## Density of states near the Fermi level, distance to the site's neighbours and change in volume per atom of arsenic-doped crystals

For 7 arsenic-doped crystals, we calculated the density of states near the Fermi level, distance to the site's neighbours and change in volume per atom. The calculations used PBE and were carried out in Quantum ESPRESSO.

| crystal | crystal structure | defect | DOS within 0.4 eV of the Fermi level (states/eV per atom) | mean distance to neighbours (Å) | change in volume (%) |
|---|---|---|---|---|---|
| Si3C | C2/m | As-doped, cell of 32 atoms | 0.16 | 2.063 | 4.76 |
| AlMo6Si | Pm-3 | As-doped, cell of 32 atoms | 0.49 | 2.780 | 0.37 |
| GePb | zinc blende | As-doped, cell of 32 atoms | 0.21 | 2.841 | 0.73 |
| TaSiC2 | P6_3mc | As-doped, cell of 32 atoms | 0.37 | 2.449 | 2.99 |
| PdPtSi2 | P4mm | As-doped, cell of 32 atoms | 0.26 | 2.624 | 1.27 |
| In | bcc | As-doped, cell of 32 atoms | 0.53 | 3.075 | -0.66 |
| HfIrSi2 | Pmn2_1 | As-doped, cell of 32 atoms | 0.40 | 2.720 | 0.88 |

The density of states near the Fermi level is highest for As-doped In (0.53 states/eV per atom) and lowest for As-doped Si3C (0.16 states/eV per atom). As a rule, the density of states near the Fermi level is lower where the change in volume per atom is larger. As-doped TaSiC2 and As-doped GePb break the pattern. The change in volume per atom of As-doped TaSiC2, 2.99 %, is larger than the 0.73 % of As-doped GePb. Even so, its density of states near the Fermi level is higher: 0.37 states/eV per atom against 0.21 states/eV per atom.